**Change in volume per atom and substitution energy for point defects in crystals that contain aluminium**

For 6 point defects in crystals that contain aluminium we ran PBE calculations in VASP. The table shows the resulting change in volume per atom and substitution energy.

\begin{tabular}{lrrrr}
\hline
crystal & crystal structure & defect & change in volume (\%) & substitution energy (eV) \\
\hline
ZnAl3 & Cu3Au type & Ni-doped, cell of 32 atoms & -2.0 & -0.778 \\
AlGa2PN2 & Cm & Zn-doped, cell of 24 atoms & -0.7 & 0.398 \\
Al3GaPN3 & P3m1 & Si-doped, cell of 32 atoms & -0.1 & 0.763 \\
Al4CuPt & I422 & Cd-doped, cell of 24 atoms & 1.6 & 0.775 \\
Al2GaN3 & Cmc2\_1 & In-doped, cell of 24 atoms & 2.8 & 1.697 \\
Al2O3 & R-3 & P-doped, cell of 40 atoms & 4.4 & 8.672 \\
\hline
\end{tabular}

Among these crystals, P-doped Al2O3 has the largest change in volume per atom (4.4 %) and Ni-doped ZnAl3 the smallest (-2.0 %). Sorting the crystals by substitution energy gives exactly the same order as sorting them by change in volume per atom, without a single exception.